## Computed maximum gap near the Fermi level and maximum atomic spin moment of point defects in crystals that contain silicon

This table gives the maximum gap near the Fermi level and maximum atomic spin moment of 9 point defects in crystals that contain silicon. Every value was computed with PBE using VASP 6.6.1. Prior to these calculations, r2SCAN was used to relax the structures.

\begin{tabular}{lrrrr}
\hline
crystal & crystal structure & defect & max. gap near the Fermi level (eV) & max. spin moment of an atom (μB) \\
\hline
ZnCdSiGeO6 & R3 & Al-doped, cell of 40 atoms & 2.514 & 0.1 \\
TiSiC2 & P3m1 & P-doped, cell of 48 atoms & 0.697 & 0.2 \\
ScTaSi2O8 & I-4m2 & Sb-doped, cell of 36 atoms & 2.613 & 0.2 \\
Si3GeO8 & C2 & Sb-doped, cell of 48 atoms & 2.296 & 0.2 \\
Si5GeN8 & Pm & 20\% Ga & 3.502 & 0.3 \\
ZrSiO4 & C2 & 25\% Ga & 3.255 & 0.4 \\
SiGeSn2O8 & P2 & Sn vacancy (site 1 of 2), cell of 47 atoms & 1.899 & 0.5 \\
Si2GeN4 & P1 & Si vacancy (site 8 of 8), cell of 27 atoms & 2.460 & 0.6 \\
ScInSi2O7 & C2 & Si vacancy, cell of 32 atoms & 2.899 & 0.8 \\
\hline
\end{tabular}

Among all entries, Si5GeN8 with 20% Ga shows the largest maximum gap near the Fermi level (3.502 eV) and P-doped TiSiC2 the smallest (0.697 eV). Comparing maximum gap near the Fermi level with maximum atomic spin moment across the entries reveals no clear pattern.